## Crystals of space group Pm and their density, density of states near the Fermi level and mean nearest-neighbour distance

This update covers 14 crystals of space group Pm, with the density, density of states near the Fermi level and mean nearest-neighbour distance of each calculated with PBEsol in Quantum ESPRESSO.

```
crystal      density (g/cm³)  DOS within 0.2 eV of the Fermi level (states/eV per atom)  mean nearest-neighbour distance (Å)
Ti3VSi2Ge2              5.62                                                       0.53                               2.4847
Ni4Si3Ge                6.70                                                       0.28                               2.2779
TiCo2IrSi4              7.94                                                       0.70                               2.3939
NiPd3Si2Ge2             8.27                                                       0.27                               2.4007
CrMo3CN3                8.64                                                       0.52                               2.1020
NiPd2IrSi4              8.67                                                       0.23                               2.3661
NiAgPt2Si4              9.57                                                       0.32                               2.3871
Cu3Ag3Sn2               9.72                                                       0.37                               2.7384
NiPdPt2Si4              9.86                                                       0.26                               2.3737
LiAg5Pb2               10.64                                                       0.27                               2.8798
HfCoPt2Si4             10.68                                                       0.42                               2.3670
Hf3IrSi4               10.99                                                       0.38                               2.5386
NbWCN                  11.04                                                       0.51                               2.0350
CoPtIr2Si4             11.42                                                       0.26                               2.3511
```

Across these crystals, the mean nearest-neighbour distance does not follow the density in any obvious direction. LiAg5Pb2 comes out on top for mean nearest-neighbour distance with 2.8798 Å, while NbWCN sits at the bottom with 2.0350 Å.

Keep in mind that these results say nothing about whether every crystal here can actually be made. Some exist only on paper.